### The net spin moment per atom and formation energy of crystals that contain germanium

We calculated the net spin moment per atom and formation energy of 12 crystals that contain germanium. The method was PBE+U, and the program was VASP. The results fill the table below. The mean atomic mass is simply worked out from the chemical formula, not from the calculations.

```
crystal	structure	net moment per atom (μB)	mean atomic mass (u)	formation energy (eV/atom)
MgVGeO5	P-1	0.125	28	-2.499
Sr2Fe2GeO7	P2_1	0.000	39	-2.423
Ca2Fe2GeO7	P-42_1m	0.000	31	-2.379
MgCoGe2O6	C2/c	0.300	32	-2.181
Cs2Mn2Ge2O7	P-31m	0.000	49	-1.989
MgCo3Ge2O8	P-3m1	0.000	34	-1.907
RbNiGe3O8	C2	0.000	38	-1.874
Mn6PtGe2O9	Fm-3m	0.000	45	-1.746
Gd4RhIr6Ge6	Im-3m	1.679	137	-0.812
BaGdGe	Pnma	2.662	122	-0.533
Ca2Eu2In3Ge4	C2/m	0.000	93	-0.510
EuRh3Ge7	R-3c	0.634	88	-0.467
```

Sort the crystals by mean atomic mass, and the formation energy mostly climbs along with it. The tendency does not hold for Gd4RhIr6Ge6 and EuRh3Ge7. With 137 u against 88 u, Gd4RhIr6Ge6 has the higher mean atomic mass, but with -0.812 eV/atom against -0.467 eV/atom, its formation energy is lower. Group the crystals by whether they contain oxygen. The 8 that do have a mean formation energy of -2.125 eV/atom. The others have -0.581 eV/atom. The formation energy ranges from -2.499 eV/atom for MgVGeO5 up to -0.467 eV/atom for EuRh3Ge7.